Crystals of space group P4/mmm: densities of states near the Fermi level

Using PBE in GPAW, we calculated the densities of states near the Fermi level of 18 crystals of space group P4/mmm, and the results are listed below. The structures used here had been relaxed beforehand with a different method, PBEsol. The mean atomic mass is not a calculated result. It follows directly from the formula.

```
crystal     DOS within 0.2 eV of the Fermi level (states/eV per atom)  mean atomic mass (u)
Ti4Au3Ir                                                        1.407                121.82
MnCo2Ni2W5                                                      1.155                120.94
TaNbRu2                                                         1.091                119.00
InTlP2                                                          0.374                 95.29
TiNbRu2                                                         0.899                 85.73
MgAg5P                                                          0.322                 84.95
HfCo2Si                                                         0.685                 81.11
Fe4Ni3Pt                                                        0.631                 74.32
Y6ZnInC2                                                        0.833                 73.77
Cs2GaAgCl6                                                      0.112                 65.61
CoWSi4                                                          0.278                 59.19
Al2CoAg                                                         0.319                 55.19
Li2GaPTe                                                        0.247                 48.44
AlCu                                                            0.320                 45.26
Al3NiCu2                                                        0.214                 44.46
FeSi2                                                           0.360                 37.34
Ca2FeNiO6                                                       0.437                 29.07
ZnAl2SiO6                                                       0.142                 24.34
```

There is a general tendency for the density of states near the Fermi level to be higher in crystals whose mean atomic mass is higher. Exceptions exist. For Cs2GaAgCl6, the mean atomic mass is 65.61 u and the density of states near the Fermi level 0.112 states/eV per atom, for Ca2FeNiO6 they are 29.07 u and 0.437 states/eV per atom, so the mean atomic mass of Cs2GaAgCl6 is higher while its density of states near the Fermi level is lower. On average, the density of states near the Fermi level is 0.249 states/eV per atom for the 4 crystals that contain aluminium, and 0.631 states/eV per atom for the others.

These calculations do not tell us whether all of these crystals can actually be made, and some of them exist only on paper.